Surface energy, work function, density of states near the Fermi level and mean nearest-neighbour distance across a set of films with (0001) faces

In GPAW, with PBEsol, the surface energy, work function, density of states near the Fermi level and mean nearest-neighbour distance were calculated for 9 films with (0001) faces, and the table reports the results.

| crystal | crystal structure | film | surface energy (J/m²) | work function (eV) | DOS within 0.2 eV of the Fermi level (states/eV per atom) | mean nearest-neighbour distance (Å) |
|---|---|---|---|---|---|---|
| Cd(0001) | hcp | 13.2 Å | 0.336 | 3.999 | 0.216 | 2.994 |
| Ga4In2Au3(0001) | P-3m1 | 10.8 Å | 0.674 | 4.066 | 0.357 | 2.659 |
| ZnAlGa(0001) | R-3m | 20.6 Å | 0.704 | 4.248 | 0.315 | 2.557 |
| CuS(0001) | P6_3/mmc | 5.4 Å | 0.769 | 4.614 | 0.539 | 2.180 |
| Cu3Sn(0001) | P6_3/mmc | 4.2 Å | 1.121 | 4.487 | 0.510 | 2.590 |
| Ni3S2(0001) | R32 | 9.3 Å | 1.548 | 5.338 | 0.863 | 2.193 |
| Ti(0001) | hcp | 13.7 Å | 2.166 | 4.512 | 1.476 | 2.753 |
| Ru(0001) | hcp | 4.2 Å | 2.923 | 5.123 | 1.339 | 2.508 |
| ReW4(0001) | R-3m | 13.6 Å | 3.848 | 4.064 | 0.557 | 2.617 |

The work function ranges from 3.999 eV for Cd(0001) to 5.338 eV for Ni3S2(0001). Where the mean nearest-neighbour distance is larger, the work function is usually smaller. With a mean nearest-neighbour distance of 2.753 Å, Ti(0001) exceeds ZnAlGa(0001) (2.557 Å) in this respect, yet the work function of Ti(0001), 4.512 eV, is larger than that of ZnAlGa(0001), 4.248 eV.